The numbers below are calculated, not measured: minimum direct gaps for 9 crystals of three elements, obtained with GLLB-SC in GPAW. Before these calculations, the structures had been relaxed with a different method, PBE. The mean atomic mass isn't a calculated result. It follows directly from the chemical formula.

| crystal | structure | minimum direct gap (eV) | mean atomic mass (u) |
|---|---|---|---|
| CsPbBr3 | I4/mcm | 3.415 | 116 |
| Ba2ZrO4 | I4/mmm | 6.045 | 61 |
| HfSnO4 | P-4m2 | 3.906 | 60 |
| HfTiO4 | P2/c | 5.221 | 48 |
| CaPbH4 | Pmn2_1 | 2.401 | 42 |
| Mg3AsP | Cmme | 1.695 | 36 |
| ZrTiO4 | I4_1/amd | 5.966 | 34 |
| MgZnO2 | R-3m | 4.895 | 30 |
| SiGeO4 | P-42_1m | 5.011 | 27 |

There is no clear trend linking mean atomic mass and minimum direct gap among the entries here. The minimum direct gap ranges from 1.695 eV for Mg3AsP up to 6.045 eV for Ba2ZrO4.